The bulk moduli of 11 crystals that contain aluminium are tabulated below. I obtained them from calculations with PBE+D3(BJ), carried out in the unnamed code. I derived the mean atomic mass from each formula. It is not an output of the calculations.

| crystal | structure | mean atomic mass (u) | bulk modulus (GPa) |
|---|---|---|---|
| NiAl | CsCl type | 42.84 | 173 |
| MgAl2O4 | spinel | 20.32 | 189 |
| FeAl | CsCl type | 41.41 | 193 |
| PtAl2 | fluorite | 83.01 | 140 |
| RuAl | CsCl type | 64.03 | 219 |
| CoAl | CsCl type | 42.96 | 194 |
| TiAl3 | I4/mmm | 32.20 | 115 |
| AlCl3 | C2/m | 33.33 | 16 |
| ZnAl2O4 | spinel | 26.19 | 197 |
| CdAl2O4 | spinel | 32.91 | 181 |
| Al2Cu | I4/mcm | 39.17 | 111 |

No crystal in the table exceeds RuAl in bulk modulus (219 GPa), and none falls below AlCl3 (16 GPa). I see no clear relation between bulk modulus and mean atomic mass in this table.